The following values are calculated, not measured: elastic constant C13 and Fermi velocity for 9 crystals of space group P4/mmm, obtained with LDA in SIESTA 5.4.2.

```json
[
  {"crystal": "HgCdTe2", "C13 (GPa)": 33.2, "mean Fermi velocity (×10⁵ m/s)": 6.6},
  {"crystal": "TaNbSi2", "C13 (GPa)": 47.4, "mean Fermi velocity (×10⁵ m/s)": 5.5},
  {"crystal": "CdHgS2", "C13 (GPa)": 58.9, "mean Fermi velocity (×10⁵ m/s)": 5.2},
  {"crystal": "InHgO", "C13 (GPa)": 60.6, "mean Fermi velocity (×10⁵ m/s)": 7.8},
  {"crystal": "InAgO", "C13 (GPa)": 86.8, "mean Fermi velocity (×10⁵ m/s)": 5.3},
  {"crystal": "HfNbC2", "C13 (GPa)": 114.5, "mean Fermi velocity (×10⁵ m/s)": 7.1},
  {"crystal": "ZrTaC2", "C13 (GPa)": 119.2, "mean Fermi velocity (×10⁵ m/s)": 7.6},
  {"crystal": "Al2NiCu", "C13 (GPa)": 150.3, "mean Fermi velocity (×10⁵ m/s)": 9.5},
  {"crystal": "RhW", "C13 (GPa)": 232.1, "mean Fermi velocity (×10⁵ m/s)": 7.8}
]
```

As a rule, though not without exceptions, a higher Fermi velocity goes together with a higher elastic constant C13 in this table. This does not hold for HgCdTe2 and CdHgS2. Although the Fermi velocity of HgCdTe2 is higher (6.6 ×10⁵ m/s compared with 5.2 ×10⁵ m/s), its elastic constant C13 is lower (33.2 GPa compared with 58.9 GPa). At the upper end of the elastic constant C13 values is RhW with 232.1 GPa. At the lower end is HgCdTe2 with 33.2 GPa.